Distance to the site's neighbours, maximum atomic spin moment and substitution energy of point defects in crystals that contain selenium

Calculations with r2SCAN+D3(BJ), run in the unnamed plane-wave code, provide the distance to the site's neighbours, maximum atomic spin moment and substitution energy of the 7 point defects in crystals that contain selenium in the table below.

```
crystal     crystal structure                      defect  mean distance to neighbours (Å)  max. spin moment of an atom (μB)  substitution energy (eV)
Al3Ga5Se8                P3m1  Cd-doped, cell of 64 atoms                           2.5994                             0.059                       1.3
GeSe2                   I-42d  Bi-doped, cell of 48 atoms                           2.7192                             0.137                       1.3
SiSe2                    Ibam  Cu-doped, cell of 36 atoms                           2.3232                             0.182                       3.1
SnSeS                    P2/m   P-doped, cell of 24 atoms                           2.5834                             0.366                       2.0
KNaSe            half-Heusler  Sb-doped, cell of 24 atoms                           3.2919                             0.450                       3.3
MoSe2                P6_3/mmc  Sn-doped, cell of 24 atoms                           2.6641                             0.501                       4.6
Cu2ZnSnSe4              I-42m  Re-doped, cell of 40 atoms                           2.3848                             0.601                       2.3
```

The substitution energy and the maximum atomic spin moment tend to rise together: a higher substitution energy usually comes with a larger maximum atomic spin moment. Compare Sb-doped KNaSe with Re-doped Cu2ZnSnSe4: the substitution energy is 3.3 eV for Sb-doped KNaSe and 2.3 eV for Re-doped Cu2ZnSnSe4, while the maximum atomic spin moment is 0.450 μB and 0.601 μB. So the crystal with the higher substitution energy here has the smaller maximum atomic spin moment.